# Crystals that contain niobium: formation energy, heat capacity at 300 K, Grüneisen parameter and Poisson's ratio

For 6 crystals that contain niobium the formation energy, heat capacity at 300 K, Grüneisen parameter and Poisson's ratio were computed with PET-OMAD-S, using UPET, and the results are listed below.

| crystal | structure | formation energy (eV/atom) | isobaric heat capacity at 300 K (J/(K·mol of atoms)) | Grüneisen parameter at 300 K | Poisson's ratio |
|---|---|---|---|---|---|
| Ta2NbB6 | R-3m | −0.75 | 16.94 | 2.05 | 0.214 |
| ZrNbC2 | P4/mmm | −0.81 | 18.88 | 1.85 | 0.242 |
| NbP2 | C2/m | −0.79 | 21.78 | 0.97 | 0.246 |
| NbAs | WC type | −0.74 | 23.32 | 1.68 | 0.260 |
| NbRh3 | Cu3Au type | −0.55 | 23.95 | 2.33 | 0.256 |
| NbCu3Te4 | P-43m | −0.22 | 24.13 | 0.84 | 0.277 |

Looking at the formation energy, the range runs from −0.81 eV/atom for ZrNbC2 up to −0.22 eV/atom for NbCu3Te4. The heat capacity at 300 K and the formation energy broadly move together here. A higher heat capacity at 300 K usually means a higher formation energy, though not in every case. The trend does not hold everywhere. ZrNbC2 has a higher heat capacity at 300 K than Ta2NbB6 (18.88 J/(K·mol of atoms) vs. 16.94 J/(K·mol of atoms)), and still its formation energy (−0.81 eV/atom) is lower than that of Ta2NbB6 (−0.75 eV/atom).